Computed minimum optical phonon frequency, mean nearest-neighbour distance and formation energy for a set of crystals that contain cadmium

Every value in the table below is a calculated one: SIESTA 5.4.2 was used with LDA to obtain the minimum optical phonon frequency, mean nearest-neighbour distance and formation energy of 7 crystals that contain cadmium.

| crystal | structure | min. optical phonon at Γ (cm⁻¹) | mean nearest-neighbour distance (Å) | formation energy (eV/atom) |
|---|---|---|---|---|
| MgCdHgS3 | P3m1 | 27.67 | 2.4746 | -0.8711 |
| CdCu2SiTe4 | I-42m | 36.48 | 2.5724 | -0.0058 |
| Mg2Cd2TeSe3 | P3m1 | 27.92 | 2.6092 | -0.7954 |
| CdHgTeS | P3m1 | 22.23 | 2.5708 | -0.3024 |
| Zn3CdO4 | P-43m | 95.51 | 1.9843 | -1.5751 |
| CdHgSeS | P3m1 | 18.19 | 2.5470 | -0.4416 |
| CdCoO2 | P-4m2 | 90.56 | 1.9795 | -0.9396 |

The mean nearest-neighbour distance ranges from 1.9795 Å for CdCoO2 up to 2.6092 Å for Mg2Cd2TeSe3. A higher formation energy and a larger mean nearest-neighbour distance tend to go together in these crystals, even if not every crystal fits the pattern. CdHgTeS and Mg2Cd2TeSe3 are an example that does not fit. Although the formation energy of CdHgTeS is higher (-0.3024 eV/atom, versus -0.7954 eV/atom for Mg2Cd2TeSe3), its mean nearest-neighbour distance is smaller (2.5708 Å, versus 2.6092 Å).